This table collects the mean nearest-neighbour distance and density of 12 crystals that contain silicon. Each value was calculated in VASP 6.6.1 with PBEsol.

| crystal | mean nearest-neighbour distance (Å) | density (g/cm³) |
|---|---|---|
| Hf3SiO8 (P-43m) | 1.895 | 9.4 |
| FeCoSi4 (C2/m) | 2.301 | 5.0 |
| VSi (rock salt) | 2.419 | 4.6 |
| MgGa2SiAs4 (I-4) | 2.424 | 4.4 |
| Si3Ge3Sn4 (R3m) | 2.527 | 4.9 |
| CePd2Si2 (I4/mmm) | 2.546 | 8.0 |
| ZnCu2SiTe4 (I-4) | 2.548 | 5.8 |
| ZrHfSi2S2 (Imma) | 2.576 | 6.6 |
| NaSi2 (P4_132) | 2.613 | 2.0 |
| BaMg4Si3 (P4/mmm) | 2.754 | 2.9 |
| InSi (rock salt) | 2.774 | 5.6 |
| Y3TlSi (Pm-3m) | 2.873 | 5.6 |

Here the density varies without clear regard to the mean nearest-neighbour distance.